**Calculated formation energy, band gap and volume per atom of crystals of space group Pc**

The following table contains calculated formation energy, band gap and volume per atom for 8 crystals of space group Pc. The calculations used PBE as implemented in GPAW.

```
crystal     formation energy (eV/atom)  band gap (eV)  volume per atom (Å³)
CsRbBr8                         -0.907            2.1                41.311
CsRbCl8                         -0.895            2.5                34.096
CsRbI8                          -0.832            1.7                51.979
Ti3PdSi4                        -0.566            0.0                15.084
PdPtSiGe                        -0.526            0.0                16.017
ScAlGa2As4                      -0.466            0.7                25.166
Ru2SnSeS2                       -0.360            0.0                18.122
AlGaSbAs                        -0.273            0.2                26.740
```

AlGaSbAs has the highest formation energy in the table, -0.273 eV/atom. The lowest value, -0.907 eV/atom, belongs to CsRbBr8. Crystals with a larger band gap generally have a lower formation energy.

ScAlGa2As4 departs from this tendency: its band gap is larger than that of Ti3PdSi4 (0.7 eV against 0.0 eV), yet its formation energy is higher (-0.466 eV/atom against -0.566 eV/atom). In the series CsRbCl8 -0.895 eV/atom, CsRbBr8 -0.907 eV/atom, CsRbI8 -0.832 eV/atom, in which one element is replaced by the next member of its group, the formation energy does not change monotonically. Among the crystals, the 3 that contain rubidium average -0.878 eV/atom in formation energy, against -0.438 eV/atom for the remainder. Densities obtained with PBE are usually slightly lower than measured, since the calculated volumes are slightly larger. Some of the crystals considered exist only on paper, and calculations of this type do not show whether all of them can be produced.